The table below lists the density of states near the Fermi level and maximum atomic spin moment of 15 sheets that contain vanadium, all calculated with LDA in VASP. The crystal structures were relaxed beforehand with PBE+D3(BJ).

```
crystal            form  DOS within 0.2 eV of the Fermi level (states/eV per atom)  max. spin moment of an atom (μB)
VTe2       single layer                                                        0.9                             0.250
VSeS           2 layers                                                        0.8                             0.598
VSnSeS3    single layer                                                        0.5                             0.408
VS2            4 layers                                                        0.9                             0.358
VPBr           3 layers                                                        0.8                             0.901
VSe2           4 layers                                                        0.8                             0.000
TiVS4          2 layers                                                        0.6                             0.001
VCl3       single layer                                                        1.0                             1.807
VSnS4          3 layers                                                        0.5                             0.583
VAlTe2Se2      2 layers                                                        0.5                             0.634
ZrHfVSe6       2 layers                                                        0.6                             1.640
V4Te6SeS   single layer                                                        0.9                             0.401
ZrVAs2Cl2  single layer                                                        0.7                             0.722
HfVSe4     single layer                                                        0.6                             0.933
HfVS4          2 layers                                                        0.6                             0.744
```

The largest maximum atomic spin moment belongs to VCl3 and the smallest maximum atomic spin moment to VSe2, with 1.807 μB and 0.000 μB respectively. In this table, the density of states near the Fermi level and the maximum atomic spin moment show no clear relation to each other.